For 16 crystals of space group P-4m2 that contain nitrogen I ran PET-OMat-S calculations in UPET 0.3.1. The table shows the resulting elastic constant C13 and mean nearest-neighbour distance.

| crystal | C13 (GPa) | mean nearest-neighbour distance (Å) |
|---|---|---|
| InBN2 | 140 | 1.7933 |
| Mn3Co3Ni2N2 | 33 | 2.0117 |
| GaInN2 | 110 | 2.0396 |
| V3Ga2Co3N2 | 106 | 2.0651 |
| V3Ga2Fe3N2 | 72 | 2.0782 |
| MgSnN2 | 92 | 2.1027 |
| Ga2PN | 70 | 2.1263 |
| Y2AlInN4 | 103 | 2.1358 |
| Ga2AsN | 54 | 2.1636 |
| RbVCuN2 | 24 | 2.1872 |
| RbTiCuN2 | 24 | 2.2156 |
| RbGaCuN2 | 31 | 2.2347 |
| KLiHfN2 | 22 | 2.2462 |
| KNbCuN2 | 20 | 2.2496 |
| CsLiSnN2 | 22 | 2.3312 |
| RbInCuN2 | 26 | 2.3538 |

I get the largest mean nearest-neighbour distance for RbInCuN2, 2.3538 Å, and the smallest mean nearest-neighbour distance for InBN2, 1.7933 Å. The elastic constant C13 and the mean nearest-neighbour distance run against each other fairly well: a higher elastic constant C13 mostly means a smaller mean nearest-neighbour distance, with some exceptions. It doesn't hold for every pair. For Y2AlInN4 I get an elastic constant C13 of 103 GPa and a mean nearest-neighbour distance of 2.1358 Å, for Mn3Co3Ni2N2 an elastic constant C13 of 33 GPa and a mean nearest-neighbour distance of 2.0117 Å, so Y2AlInN4 has the higher elastic constant C13 but its mean nearest-neighbour distance is larger. Likewise, RbInCuN2 has a higher elastic constant C13 than KLiHfN2 (26 GPa compared with 22 GPa), and still its mean nearest-neighbour distance is larger, at 2.3538 Å compared with 2.2462 Å. As a caveat, this kind of calculation can't tell which of these crystals can be made, and a few exist only on paper.